### Maximum shift of a host atom and defect formation energy across point defects in crystals that contain tantalum

Ran 15 point defects in crystals that contain tantalum in VASP with r2SCAN. The table lists the resulting maximum shift of a host atom and defect formation energy.

| crystal | crystal structure | defect | max. shift of a host atom (Å) | defect formation energy (eV) |
|---|---|---|---|---|
| TaNbO5 | Immm | O vacancy (next to 2 Nb), cell of 27 atoms | 0.26 | 6.200 |
| K3TaNb2O9 | Amm2 | O vacancy (site 4 of 5), cell of 29 atoms | 0.28 | 5.983 |
| Ta2C | CdI2 type | Ta vacancy, cell of 26 atoms | 0.09 | 5.240 |
| TaNbC2 | P2/m | Ta vacancy (site 1 of 2), cell of 23 atoms | 0.11 | 4.457 |
| TaSi4C5 | P3m1 | C-on-Si antisite (site 3 of 4), cell of 40 atoms | 0.22 | 4.320 |
| TaNb3N4 | P-6m2 | N vacancy (next to 6 Nb), cell of 31 atoms | 0.03 | 3.414 |
| Ta8C5 | R-3m | Ta vacancy (3-fold site), cell of 25 atoms | 0.09 | 3.005 |
| TiTaAl12Mo2 | I4/mmm | Mo vacancy, cell of 31 atoms | 0.10 | 1.725 |
| ZrTaSi2 | R-3m | Si vacancy, cell of 27 atoms | 0.09 | 1.613 |
| Zr2TaC2N | I4/mmm | H interstitial, cell of 31 atoms | 0.08 | 1.382 |
| HfTaNbC3 | P3m1 | Ta-on-Hf antisite, cell of 24 atoms | 0.03 | 1.067 |
| Ta4NbN5 | P-6m2 | H interstitial, cell of 41 atoms | 0.05 | 1.064 |
| TaNb2Al9 | Immm | H interstitial, cell of 37 atoms | 0.07 | 0.665 |
| TaNbAsP | Cm | P-on-As antisite (next to 2 Nb and 4 Ta), cell of 24 atoms | 0.05 | -0.665 |
| HfTa3C4 | Pm-3m | Hf-on-Ta antisite, cell of 32 atoms | 0.02 | -1.099 |

The maximum shift of a host atom of the O vacancy in K3TaNb2O9 is the largest here, 0.28 Å. That of the Hf-on-Ta antisite in HfTa3C4 is the smallest, 0.02 Å. Where the defect formation energy is higher, the maximum shift of a host atom is mostly larger as well. Compare the N vacancy in TaNb3N4 and the H interstitial in Zr2TaC2N. The N vacancy in TaNb3N4 has the higher defect formation energy, 3.414 eV against 1.382 eV. But its maximum shift of a host atom is smaller, 0.03 Å against 0.08 Å.

Defect energies are for atoms exchanged with the pure elements. The defects carry no charge.